We calculated the volume per atom and minimum direct gap of 10 crystals of three elements with r2SCAN+rVV10, using the unnamed plane-wave code. The values are collected below.

\begin{tabular}{lrrr}
\hline
crystal & structure & volume per atom (Å³) & minimum direct gap (eV) \\
\hline
Mg3ZnO4 & Cmmm & 9.33 & 4.254 \\
Mg3ZnO4 & P4/mmm & 9.34 & 4.433 \\
NaMgF3 & Cmcm & 10.74 & 7.939 \\
MgCN2 & P6\_3/mmc & 10.75 & 4.543 \\
ZrHf3O8 & Pmm2 & 11.04 & 5.079 \\
AlGa5N6 & R3 & 11.14 & 2.751 \\
Sc4InN5 & C2/m & 11.56 & 1.651 \\
ZrHfSe4 & C2/m & 25.42 & 0.671 \\
Bi2TeSe2 & R-3m & 30.84 & 0.963 \\
K5AgSe3 & P-62m & 35.28 & 1.486 \\
\hline
\end{tabular}

The largest volume per atom in the table belongs to K5AgSe3 (35.28 Å³), the smallest to Mg3ZnO4 (Cmmm) (9.33 Å³). Crystals with a larger volume per atom mostly have a smaller minimum direct gap. Compare ZrHf3O8 and Mg3ZnO4 (Cmmm): the volume per atom of ZrHf3O8 is larger (11.04 Å³ against 9.33 Å³), while its minimum direct gap of 5.079 eV is larger than the 4.254 eV of Mg3ZnO4 (Cmmm). NaMgF3 and MgCN2 have nearly the same volume per atom (10.74 Å³ and 10.75 Å³) but clearly different minimum direct gaps (7.939 eV and 4.543 eV). Averaged over the 3 crystals that contain selenium, the volume per atom is 30.51 Å³. For the rest it is 10.56 Å³.